For 8 crystals that contain nitrogen, we calculated the effective electron mass and band gap. The calculations used LDA and were carried out in CP2K 2026.2. A separate method, PBEsol, was used to relax the structures first. Unlike the other columns, the mean atomic mass is not a calculated value. It is read off the formula.

```json
[
  {"crystal": "Sc3AlIn2N6", "structure": "P31m", "electron mass (mₑ)": 0.24, "band gap (eV)": 1.7, "mean atomic mass (u)": 40},
  {"crystal": "Sc3Al2InN6", "structure": "Cm", "electron mass (mₑ)": 0.69, "band gap (eV)": 1.8, "mean atomic mass (u)": 32},
  {"crystal": "YSc2InN4", "structure": "R3m", "electron mass (mₑ)": 0.40, "band gap (eV)": 0.6, "mean atomic mass (u)": 44},
  {"crystal": "Sc2InN3", "structure": "I4/mmm", "electron mass (mₑ)": 0.28, "band gap (eV)": 0.4, "mean atomic mass (u)": 41},
  {"crystal": "Al2Ga3InN6", "structure": "Cm", "electron mass (mₑ)": 0.20, "band gap (eV)": 1.8, "mean atomic mass (u)": 38},
  {"crystal": "Si3GeSn2N8", "structure": "Pm", "electron mass (mₑ)": 0.36, "band gap (eV)": 2.1, "mean atomic mass (u)": 36},
  {"crystal": "YSc3AlInN6", "structure": "Pmm2", "electron mass (mₑ)": 0.35, "band gap (eV)": 0.7, "mean atomic mass (u)": 37},
  {"crystal": "ScAlGa2N4", "structure": "Pm", "electron mass (mₑ)": 0.27, "band gap (eV)": 2.7, "mean atomic mass (u)": 33}
]
```

At the top of the effective electron mass scale sits Sc3Al2InN6, with 0.69 mₑ. At the bottom sits Al2Ga3InN6, with 0.20 mₑ. In this table, the mean atomic mass and the effective electron mass show no clear relation.